### Crystals that contain chromium: calculated mean nearest-neighbour distance and maximum atomic spin moment

The mean nearest-neighbour distance and maximum atomic spin moment of 11 crystals that contain chromium were calculated with PBEsol in GPAW, and the results are collected in the following table. Note that the column for the mean atomic mass comes from the formula alone and not from the calculations. Whether every crystal in the list can be made is not something these calculations reveal, and some of them exist only on paper.

\begin{tabular}{lrrr}
\hline
crystal & mean nearest-neighbour distance (Å) & mean atomic mass (u) & max. spin moment of an atom (μB) \\
\hline
TiCrCuTe4 (Ima2) & 2.55 & 96 & 2.7 \\
HfTaCrN3 (Imm2) & 2.12 & 76 & 2.1 \\
Cr2CuSe4 (spinel) & 2.39 & 69 & 2.6 \\
HfCrN2 (P-3m1) & 2.15 & 65 & 2.2 \\
TiTaCrN3 (P-3m1) & 2.10 & 54 & 2.0 \\
TiCrCuS4 (Ima2) & 2.26 & 42 & 2.5 \\
MnCr2S4 (C2/m) & 2.35 & 41 & 3.6 \\
CrFe4SiB2 (I4/mcm) & 2.09 & 41 & 1.3 \\
Ti4NbCrN6 (P-3m1) & 2.09 & 35 & 2.0 \\
Ti3Cr2N5 (C2/m) & 2.05 & 32 & 2.0 \\
VCr2O6 (P4\_2/mnm) & 1.88 & 28 & 2.1 \\
\hline
\end{tabular}

The mean nearest-neighbour distance is largest for TiCrCuTe4, at 2.55 Å, and smallest for VCr2O6, at 1.88 Å. Broadly speaking, the crystals with a larger maximum atomic spin moment are also those with a larger mean nearest-neighbour distance, though the link is a tendency rather than a rule. One exception is VCr2O6 compared with TiTaCrN3. Its maximum atomic spin moment of 2.1 μB exceeds the 2.0 μB of TiTaCrN3, while its mean nearest-neighbour distance of 1.88 Å is smaller than the 2.10 Å of TiTaCrN3.